## Crystals that contain scandium and their band gaps

The table below lists the band gaps of 16 crystals that contain scandium, as calculated with LDA in GPAW. Structural relaxation was carried out beforehand, with r2SCAN. The column with the mean atomic mass requires no calculation, since it is determined by the formula alone.

```
crystal         structure  band gap (eV)  mean atomic mass (u)
ScPdSi              P-62m           0.00                 59.82
ScAl3N4                Cm           3.76                 22.74
ScGaN2               R-3m           1.29                 35.67
ScGa5N6                R3           2.29                 39.80
Y2ScAl8InN12           Cm           2.71                 30.06
YScGaN3              Imm2           0.81                 40.93
ScAlGaIn3N6            Cm           1.02                 47.51
Mg3Sc2Al3InO12         Cm           3.63                 26.22
YScAl2O6            P-3m1           3.89                 28.38
Ca2ScTaO6          P4/mmm           1.89                 40.21
ScAlGa3InN6            R3           1.85                 40.00
ScAlO3                 Cm           2.97                 23.99
ScAgSe2             I-42d           1.57                 77.69
MgSc4ZnSe8          F-43m           0.39                 64.38
YScB4N6                Cm           2.05                 21.76
ScGaIn4N6              P3           0.86                 54.83
```

In general, a larger band gap goes together with a lower mean atomic mass. YScAl2O6 and YScB4N6 form an exception: with band gap values of 3.89 eV and 2.05 eV, the mean atomic mass of YScAl2O6 (28.38 u) is higher than that of YScB4N6 (21.76 u). The band gap ranges from 0.00 eV for ScPdSi to 3.89 eV for YScAl2O6.